The table below gives the minimum direct gap and ionisation energy of 10 films that contain oxygen, as calculated with r2SCAN+D4 in the unnamed plane-wave code.

```
crystal,crystal structure,film,minimum direct gap (eV),ionisation energy (eV)
SiO2(101),P4_12_12,12.3 Å,6.607,8.668
Sr3SiO(001),Pnma,10.6 Å,0.269,1.877
Sr3Al2O6(101),I4/mmm,11.0 Å,3.492,4.596
Zn2GaNO2(100),Cmc2_1,4.8 Å,2.050,5.542
Ba2Cu2O3(100),C2/m,6.5 Å,2.031,3.434
LaAlO3(11-20),R-3c,10.7 Å,4.280,6.447
Th2CeO6(001),Immm,5.8 Å,1.779,4.256
GaCuO2(11-20),R-3m,5.9 Å,1.019,4.808
In2O3(0001),R-3c,4.8 Å,1.661,5.649
Al2Ga2SiO8(001),C2/m,14.9 Å,2.430,6.838
```

The minimum direct gap ranges from 0.269 eV for Sr3SiO(001) to 6.607 eV for SiO2(101). As a rule, the minimum direct gap and the ionisation energy rise together in this table, although individual crystals may depart from this. The tendency does not hold for Sr3Al2O6(101) and In2O3(0001). With a minimum direct gap of 3.492 eV, Sr3Al2O6(101) lies above In2O3(0001) at 1.661 eV, yet the ionisation energy of Sr3Al2O6(101) is lower, with 4.596 eV against 5.649 eV. Another departure concerns Ba2Cu2O3(100) and GaCuO2(11-20). Although Ba2Cu2O3(100) possesses the larger minimum direct gap of the two, 2.031 eV as opposed to 1.019 eV, its ionisation energy of 3.434 eV is lower than that of GaCuO2(11-20), which is 4.808 eV.